**Calculated elastic constant C11 and bulk modulus of crystals of three elements**

The table below lists the elastic constant C11 and bulk modulus of 14 crystals of three elements, all calculated with PBE in VASP 6.6.1.

```
crystal,structure,C11 (GPa),bulk modulus (GPa)
Cs2HfI6,Fm-3m,10,7
ScAsO4,I-4,30,13
CsTlF3,cubic perovskite,72,42
AlGa3Sb4,P-4m2,87,45
NaAsF4,R-3m,94,58
MnTlF3,cubic perovskite,100,65
BaZn2B2,I4/mmm,171,62
TiTaCu2,Heusler,172,158
TiTaSi2,R-3m,200,135
MgGeO3,R32,303,171
YGaN2,P4/mmm,303,153
NbFeSb,half-Heusler,312,167
ZrSiO,P4/nmm,315,173
CoRu2Mo,P4/mmm,434,284
```

The bulk modulus ranges from 7 GPa for Cs2HfI6 up to 284 GPa for CoRu2Mo. Broadly speaking, the crystals with a higher bulk modulus are also those with a higher elastic constant C11, though the link is a tendency rather than a rule. MnTlF3 and BaZn2B2 go against this tendency. MnTlF3 has the higher bulk modulus (65 GPa against 62 GPa), yet its elastic constant C11 is lower: 100 GPa against 171 GPa. The 3 crystals that contain fluorine have a mean bulk modulus of 55 GPa, while the others average 124 GPa.